**Calculated formation energy, volume per atom and band gap of crystals that contain tellurium**

The following table summarizes the formation energy, volume per atom and band gap of 8 crystals that contain tellurium, as calculated with SIESTA at the WC level. The mean atomic mass is included for reference and is derived from the chemical formula rather than from the calculations.

```
crystal,structure,formation energy (eV/atom),volume per atom (Å³),mean atomic mass (u),band gap (eV)
Mg3ZnCd2Te6,Cm,-0.560,33.162,94.06,1.383
MgZn2CdTe4,P3m1,-0.408,31.434,97.23,0.979
Cd4TeSe3,Pmm2,-0.482,29.789,101.77,0.398
GeSb2Te2Se2,Imm2,-0.077,29.339,104.18,0.000
Cu2SnTe3,Imm2,0.016,28.800,104.77,0.000
Mg3HgTe2S2,P3m1,-0.914,28.228,74.10,0.714
ZnSiTe3,R3c,0.024,25.878,95.25,0.000
FeRuTe4,P2/m,-0.168,21.996,111.22,0.000
```

In most cases, the band gap is smaller where the formation energy is higher. A deviation is observed for Mg3ZnCd2Te6 compared with Mg3HgTe2S2. Its formation energy is higher (-0.560 eV/atom against -0.914 eV/atom), but its band gap (1.383 eV) is larger than that of Mg3HgTe2S2 (0.714 eV).